Crystals with the rock-salt structure that contain nitrogen, band gaps from calculation

For 6 crystals with the rock-salt structure that contain nitrogen, the band gaps given below were calculated with HSE06 using the unnamed code. Structures had previously been relaxed with r2SCAN. The mean atomic mass follows directly from the composition and is not a result of the calculations.

| crystal | mean atomic mass (u) | band gap (eV) |
|---|---|---|
| TiN | 30.94 | 0.00 |
| VN | 32.47 | 0.00 |
| InN | 64.41 | 0.96 |
| YN | 51.46 | 1.09 |
| LaN | 76.46 | 0.78 |
| HfN | 96.25 | 0.00 |

The band gap of these crystals shows no clear dependence on their mean atomic mass.